For 13 crystals that contain zinc, the elastic constant C11 and longitudinal speed of sound listed in the table are results of calculations carried out with LAMMPS at the Stillinger-Weber level.

```
crystal      structure  C11 (GPa)  longitudinal speed of sound (km/s)
Zn3Hg3Te5Se       P3m1       72.7                                 3.2
Zn6HgTe7           R3m       78.5                                 3.5
ZnCd3Te2Se2       P3m1       83.5                                 3.8
Zn2CdSe3          P3m1      114.4                                 4.3
ZnSe          wurtzite      100.5                                 4.3
Zn5Te4S            R3m      115.5                                 4.4
ZnHgS2          P6_3mc      130.4                                 4.5
Zn2TeSe          I-42d      106.5                                 4.6
Zn4TeSe2S        P-42m      108.3                                 4.8
Zn2Cd4SeS5        P3m1      127.5                                 5.0
CdZnS2           I-42d      110.8                                 5.1
Zn3CdSeS3          R3m      134.6                                 5.4
Zn5TeS4            R3m      185.9                                 5.9
```

On the whole, the longitudinal speed of sound and the elastic constant C11 rise together: where the longitudinal speed of sound is higher, the elastic constant C11 is usually higher too. One departure from the trend concerns CdZnS2 and ZnHgS2. Although the longitudinal speed of sound of CdZnS2 is higher, at 5.1 km/s compared with 4.5 km/s, its elastic constant C11 is lower, 110.8 GPa against 130.4 GPa. Zn3Hg3Te5Se has the lowest longitudinal speed of sound in the table, 3.2 km/s, whereas that of Zn5TeS4, 5.9 km/s, is the highest.